# Calculated volume per atom, formation energy and effective electron mass of crystals that contain zinc

The volume per atom, formation energy and effective electron mass of 11 crystals that contain zinc were calculated with r2SCAN in VASP and are listed below. The mean atomic mass is not a calculated result. It follows from the formula.

```
crystal,structure,volume per atom (Å³),formation energy (eV/atom),mean atomic mass (u),electron mass (mₑ)
Zn5Te3Se2,Cm,26.11,-0.6609,86.8,0.12
ZnHgSe2,Cm,26.02,-0.5172,106.0,0.05
Zn2GeSnN4,Pc,12.42,-0.2420,47.3,0.14
Zn3HgS4,P3m1,21.04,-0.7551,65.6,0.17
ZnP2,P2_1/c,19.57,-0.3274,42.4,0.30
Zn2SiSnO6,R3,9.81,-2.0408,37.4,0.28
Zn5CdSe4S2,R3,22.58,-0.8452,68.3,0.15
ZnPb3SeS3,Pm,30.83,-0.5797,107.8,0.62
ZnBe2Br6,C222,34.15,-1.0941,62.5,0.47
ZnCdPbSe3,P3m1,29.70,-0.6251,103.7,0.58
Mg2Zn2SeS3,Pmm2,21.84,-1.2588,44.3,0.22
```

Crystals with a higher mean atomic mass mostly have a larger volume per atom as well. ZnHgSe2 and ZnBe2Br6 go against this. ZnHgSe2 has the higher mean atomic mass (106.0 u against 62.5 u), yet its volume per atom is smaller: 26.02 Å³ against 34.15 Å³. Average volume per atom of the 6 crystals that contain selenium: 26.18 Å³. Of the others: 19.40 Å³. These calculations do not show whether all of these crystals can be made. Some of them exist only on paper.